Maximum atomic spin moment and maximum gap near the Fermi level of point defects in crystals that contain oxygen, calculated values

For this sheet I ran PBE0 calculations in the unnamed code on 11 point defects in crystals that contain oxygen. The table gives the resulting maximum atomic spin moment and maximum gap near the Fermi level. Before these calculations, I relaxed the crystal structures with PBEsol.

<table>
<tr><th>crystal</th><th>crystal structure</th><th>defect</th><th>max. spin moment of an atom (μB)</th><th>max. gap near the Fermi level (eV)</th></tr>
<tr><td>V2Mn2O7</td><td>C2/m</td><td>F-doped, cell of 33 atoms</td><td>4.00</td><td>1.268</td></tr>
<tr><td>Li4Co3OF8</td><td>Cm</td><td>F vacancy (site 6 of 8), cell of 47 atoms</td><td>2.66</td><td>3.037</td></tr>
<tr><td>HfO2</td><td>P2_1/c</td><td>Hf vacancy, cell of 23 atoms</td><td>0.77</td><td>3.309</td></tr>
<tr><td>HfSnO4</td><td>P-42_1m</td><td>Hf vacancy, cell of 47 atoms</td><td>0.74</td><td>2.755</td></tr>
<tr><td>Mg3Zn2O5</td><td>R-3m</td><td>N-doped, cell of 40 atoms</td><td>0.55</td><td>3.072</td></tr>
<tr><td>Sc2TiSiO7</td><td>Cm</td><td>Sc vacancy, cell of 32 atoms</td><td>0.52</td><td>3.083</td></tr>
<tr><td>ScZnAlO4</td><td>R3m</td><td>Al vacancy, cell of 27 atoms</td><td>0.46</td><td>4.022</td></tr>
<tr><td>Ta3NbO10</td><td>Amm2</td><td>As-doped, cell of 28 atoms</td><td>0.39</td><td>2.694</td></tr>
<tr><td>YNbO4</td><td>P2/c</td><td>Y interstitial, cell of 25 atoms</td><td>0.33</td><td>3.257</td></tr>
<tr><td>SiO2</td><td>P3_221</td><td>Al-doped, cell of 54 atoms</td><td>0.22</td><td>6.819</td></tr>
<tr><td>LaAlO3</td><td>R-3c</td><td>Pb-doped, cell of 40 atoms</td><td>0.21</td><td>4.498</td></tr>
</table>

- Among these crystals, the maximum atomic spin moment of F-doped V2Mn2O7 is largest, at 4.00 μB, while that of Pb-doped LaAlO3 is smallest, at 0.21 μB.
- The maximum gap near the Fermi level and the maximum atomic spin moment tend to move in opposite directions: where the maximum gap near the Fermi level is larger, the maximum atomic spin moment is mostly smaller.
- One counterexample is the Hf vacancy in HfO2 compared with As-doped Ta3NbO10. Its maximum gap near the Fermi level is larger (3.309 eV versus 2.694 eV), while its maximum atomic spin moment is larger (0.77 μB versus 0.39 μB).
- For the F vacancy in Li4Co3OF8 the maximum gap near the Fermi level is 3.037 eV, for the Sc vacancy in Sc2TiSiO7 it is 3.083 eV, nearly the same value. The maximum atomic spin moment, in contrast, is 2.66 μB for the F vacancy in Li4Co3OF8 and 0.52 μB for the Sc vacancy in Sc2TiSiO7.